This entry covers 11 crystals of space group P4/mmm. Their density of states near the Fermi level and Fermi velocity were calculated with PBEsol, using Quantum ESPRESSO. PBE was used for the preceding structure relaxation. Unlike the other columns, the mean atomic mass follows directly from the formula.

```
crystal,DOS within 0.2 eV of the Fermi level (states/eV per atom),mean atomic mass (u),mean Fermi velocity (×10⁵ m/s)
TiTaCo2,0.86,86.7,2.7
FeNiPt2,0.79,126.2,3.5
TiAlRu2,0.65,69.2,3.8
CoNiSi2,0.57,43.4,4.0
AlCuMo2,0.50,70.6,5.5
MnGa,0.49,62.3,5.0
IrW,0.45,188.0,7.7
CoRuSi2,0.44,54.0,4.1
HfTiN2,0.42,63.6,7.2
ZrCrN2,0.37,42.8,5.4
ZnNiCu2,0.29,62.8,6.2
```

Where the density of states near the Fermi level is higher, the Fermi velocity is mostly lower. AlCuMo2 has a higher density of states near the Fermi level than CoRuSi2, at 0.50 states/eV per atom against 0.44 states/eV per atom. Yet its Fermi velocity is higher, at 5.5 ×10⁵ m/s against 4.1 ×10⁵ m/s. IrW and ZrCrN2 form a further exception. IrW has the higher density of states near the Fermi level, 0.45 states/eV per atom against 0.37 states/eV per atom, yet its Fermi velocity is higher, 7.7 ×10⁵ m/s against 5.4 ×10⁵ m/s.